# A survey of change in volume per atom, distance to the site's neighbours, maximum gap near the Fermi level and substitution energy in silver-doped crystals that contain sulfur

This table gathers the change in volume per atom, distance to the site's neighbours, maximum gap near the Fermi level and substitution energy of 10 silver-doped crystals that contain sulfur, all computed at the r2SCAN level with the unnamed code.

```
crystal	crystal structure	defect	change in volume (%)	mean distance to neighbours (Å)	max. gap near the Fermi level (eV)	substitution energy (eV)
Cu2ZnSnS4	I-42m	Ag-doped, cell of 40 atoms	1.5	2.505	0.3	0.47
CuInS2	I-42d	Ag-doped, cell of 32 atoms	-0.7	2.498	0.4	1.77
Pb2SeS	P4/mmm	Ag-doped, cell of 32 atoms	-2.1	2.970	0.4	1.60
In2S3	R-3c	Ag-doped, cell of 40 atoms	-0.3	2.609	0.4	3.08
CuSbS2	Pnma	Ag-doped, cell of 32 atoms	-0.2	2.480	0.8	0.93
Zn2Cd2HgS5	R3m	Ag-doped, cell of 40 atoms	0.6	2.527	1.1	2.37
MgHgS2	Cm	Ag-doped, cell of 32 atoms	0.2	2.513	1.3	4.00
Mg7ZnS8	Cmmm	Ag-doped, cell of 48 atoms	0.4	2.639	1.8	4.10
ZnS	R3m	Ag-doped, cell of 30 atoms	1.0	2.478	2.4	2.63
MgS	P6_3mc	Ag-doped, cell of 32 atoms	0.3	2.525	3.3	4.18
```

Read row by row, the table suggests that the substitution energy mostly follows the maximum gap near the Fermi level upward. The trend fails for Ag-doped CuSbS2 against Ag-doped CuInS2: Ag-doped CuSbS2 leads in maximum gap near the Fermi level (0.8 eV against 0.4 eV), but its substitution energy is lower (0.93 eV against 1.77 eV). The maximum gap near the Fermi level ranges from 0.3 eV for Ag-doped Cu2ZnSnS4 to 3.3 eV for Ag-doped MgS.

All defects are taken to be neutral. Their energies are given for atoms exchanged with the pure elements.